The following table contains refractive index and effective hole mass for 10 crystals of space group R-3m. The values were calculated with VASP at the PBEsol level.

\begin{tabular}{lrr}
\hline
crystal & long-wavelength refractive index & hole mass (mₑ) \\
\hline
GaAuS2 & 3.081 & 0.532 \\
YSc2Al2N5 & 3.003 & 0.434 \\
YAlN2 & 2.865 & 0.443 \\
KLuTe2 & 2.653 & 0.283 \\
NaYbS2 & 2.317 & 0.491 \\
LaAgO2 & 2.219 & 1.257 \\
NaScO2 & 1.965 & 0.963 \\
LiAgCl2 & 1.926 & 0.959 \\
Na5BrCl4 & 1.628 & 1.171 \\
NaN3 & 1.532 & 2.232 \\
\hline
\end{tabular}

Among the crystals listed, GaAuS2 has the highest refractive index, at 3.081, and NaN3 the lowest, at 1.532. The refractive index is mostly lower where the effective hole mass is larger. This tendency is not followed by GaAuS2 and KLuTe2. Although GaAuS2 has the larger effective hole mass (0.532 mₑ against 0.283 mₑ), its refractive index is higher (3.081 against 2.653). Averaged over the 4 crystals that contain sodium, the refractive index is 1.861. For the other crystals the average is 2.624.